## Crystals that contain cadmium, calculated transverse speed of sound and mean nearest-neighbour distance

Below are the calculated transverse speed of sound and mean nearest-neighbour distance of 10 crystals that contain cadmium. All values were obtained with SevenNet-0 in SevenNet 0.13.0.

```json
[
  {"crystal": "Cd5HgSe2S4 (P3m1)", "transverse speed of sound (km/s)": 1.62, "mean nearest-neighbour distance (Å)": 2.595},
  {"crystal": "Cd6SeS5 (P3m1)", "transverse speed of sound (km/s)": 1.60, "mean nearest-neighbour distance (Å)": 2.581},
  {"crystal": "Zn2Cd2SeS3 (R3m)", "transverse speed of sound (km/s)": 2.04, "mean nearest-neighbour distance (Å)": 2.459},
  {"crystal": "Rb2CdHgF6 (Fm-3m)", "transverse speed of sound (km/s)": 1.78, "mean nearest-neighbour distance (Å)": 2.453},
  {"crystal": "TaCd2N3 (C2/m)", "transverse speed of sound (km/s)": 1.58, "mean nearest-neighbour distance (Å)": 2.185},
  {"crystal": "CdCoSn2O6 (R3)", "transverse speed of sound (km/s)": 2.43, "mean nearest-neighbour distance (Å)": 2.091},
  {"crystal": "Mg2Zn3CdO6 (P31m)", "transverse speed of sound (km/s)": 2.81, "mean nearest-neighbour distance (Å)": 2.008},
  {"crystal": "MgAlGa3CdO8 (R3m)", "transverse speed of sound (km/s)": 3.30, "mean nearest-neighbour distance (Å)": 1.990},
  {"crystal": "Ti2ZnCdO6 (R3)", "transverse speed of sound (km/s)": 2.86, "mean nearest-neighbour distance (Å)": 1.940},
  {"crystal": "CdSi2SnO7 (C2)", "transverse speed of sound (km/s)": 3.40, "mean nearest-neighbour distance (Å)": 1.732}
]
```

The largest mean nearest-neighbour distance in the table belongs to Cd5HgSe2S4, at 2.595 Å. The smallest mean nearest-neighbour distance belongs to CdSi2SnO7, at 1.732 Å. Crystals with a larger mean nearest-neighbour distance tend to have a lower transverse speed of sound. The tendency does not hold for Cd5HgSe2S4 and TaCd2N3. Although Cd5HgSe2S4 has the larger mean nearest-neighbour distance, 2.595 Å compared with 2.185 Å, its transverse speed of sound of 1.62 km/s is higher than the 1.58 km/s of TaCd2N3. The results do not indicate which of these crystals can actually be made. Some of them have so far only been proposed on paper.